## Calculated mean nearest-neighbour distance and formation energy for crystals of space group P-4m2

Below are the mean nearest-neighbour distance and formation energy of 7 crystals of space group P-4m2, all calculated with PBEsol using VASP.

| crystal | mean nearest-neighbour distance (Å) | formation energy (eV/atom) |
|---|---|---|
| MgNb6In | 2.66 | 0.1283 |
| GaIn5Sb6 | 2.79 | -0.0655 |
| HgPbTe2 | 2.91 | -0.0785 |
| TiMoS4 | 2.43 | -0.6379 |
| Li2CoSe2 | 2.45 | -0.6472 |
| ZrHf3Se8 | 2.65 | -1.0507 |
| YCuS2 | 2.40 | -1.2048 |

Where the mean nearest-neighbour distance is larger, the formation energy is mostly higher too. HgPbTe2 does not follow this: its mean nearest-neighbour distance is larger than that of MgNb6In (2.91 Å against 2.66 Å), yet its formation energy is lower (-0.0785 eV/atom against 0.1283 eV/atom). The mean nearest-neighbour distance is largest for HgPbTe2 (2.91 Å) and smallest for YCuS2 (2.40 Å). For MgNb6In the formation energy is 0.1283 eV/atom and for ZrHf3Se8 it is -1.0507 eV/atom, a clear difference, even though their mean nearest-neighbour distance values, 2.66 Å and 2.65 Å, are nearly the same.